Below are the minimum direct gap and electron affinity of 7 films that contain titanium. They were calculated with VASP 6.6.1, using r2SCAN+rVV10. The geometries had been relaxed with a different method, PBEsol, prior to these calculations.

```
crystal          crystal structure                    film  minimum direct gap (eV)  electron affinity (eV)
MgTiO3(0001)                     –  9 Å, Mg at the surface                      4.2                     2.2
SrMgTi2O6(0001)                  –  9 Å, Sr at the surface                      3.0                     0.4
TiO2(001)                     C2/m                  12.5 Å                      3.3                     4.3
MgTi2SnO6(0001)                  –  9 Å, Sn at the surface                      3.4                     3.0
MgTi2GeO6(0001)                  –  9 Å, Ge at the surface                      2.9                     3.8
TiGe2O6(001)                    C2                  11.6 Å                      4.1                     4.6
HfTiO4(100)                  I-4m2                   7.8 Å                      3.8                     3.7
```

MgTiO3(0001) had the largest minimum direct gap in the table (4.2 eV), and MgTi2GeO6(0001) had the smallest minimum direct gap (2.9 eV). No clear relation between minimum direct gap and electron affinity was seen in this table.